For 7 crystals of three elements we have calculated the density of states near the Fermi level, volume per atom and Fermi velocity with rev-vdW-DF2, using CP2K, and the results are collected in the following table. The mean atomic mass needs no calculation of this kind, since the formula determines it.

| crystal | DOS within 0.2 eV of the Fermi level (states/eV per atom) | volume per atom (Å³) | mean atomic mass (u) | mean Fermi velocity (×10⁵ m/s) |
|---|---|---|---|---|
| BaPdAs (P-6m2) | 0.7 | 26.715 | 106.22 | 4.3 |
| Li2AuSn (F-43m) | 0.3 | 17.567 | 82.39 | 10.5 |
| Ni2SiGe (Heusler) | 0.4 | 12.449 | 54.53 | 6.2 |
| B2PN (R-3m) | 0.3 | 7.877 | 16.65 | 9.4 |
| TaAsCl (R3m) | 0.6 | 19.925 | 97.11 | 3.5 |
| NiCuRu (Imm2) | 1.6 | 12.213 | 74.44 | 2.0 |
| Li2CdAg (F-43m) | 0.4 | 17.643 | 58.54 | 9.1 |

Crystals with a larger volume per atom tend to have a higher mean atomic mass as well, though the rule is not without exceptions. Compare Ni2SiGe with NiCuRu. The volume per atom is 12.449 Å³ for Ni2SiGe and 12.213 Å³ for NiCuRu, so that of Ni2SiGe is larger. Even so, the mean atomic mass of Ni2SiGe, 54.53 u, is lower than that of NiCuRu, 74.44 u. The volume per atom spans a range from 7.877 Å³ for B2PN up to 26.715 Å³ for BaPdAs.